Computed values of density, formation energy and volume per atom: crystals that contain silicon

Listed below are 7 crystals that contain silicon with their density, formation energy and volume per atom, as obtained from MACE-MPA-0 calculations in MACE.

| crystal | structure | density (g/cm³) | formation energy (eV/atom) | volume per atom (Å³) |
|---|---|---|---|---|
| Co3NiSi3Ge | Pm | 6.71 | -0.455 | 12.14 |
| ZrHfSi2O8 | I-4 | 6.22 | -3.242 | 10.09 |
| Ni3IrSi8 | P4/mmm | 5.87 | -0.395 | 13.99 |
| Zn4SiSnO8 | I-4 | 4.94 | -1.842 | 12.89 |
| Si6GeSnC4 | P1 | 4.02 | 0.215 | 14.04 |
| Si2SnCO8 | C2 | 3.45 | -2.041 | 12.64 |
| HfSi3O8 | Fmm2 | 2.61 | -3.066 | 20.71 |

The density is highest for Co3NiSi3Ge (6.71 g/cm³) and lowest for HfSi3O8 (2.61 g/cm³). The table shows a tendency for the volume per atom to be smaller in crystals whose density is higher.

An exception is Ni3IrSi8: its density is higher than that of Si2SnCO8 (5.87 g/cm³ against 3.45 g/cm³), but its volume per atom is larger (13.99 Å³ against 12.64 Å³). For Ni3IrSi8 the mean atomic mass is 49 u, for Si2SnCO8 it is 26 u. This difference outweighs the larger volume per atom of Ni3IrSi8 and makes Ni3IrSi8 the denser crystal.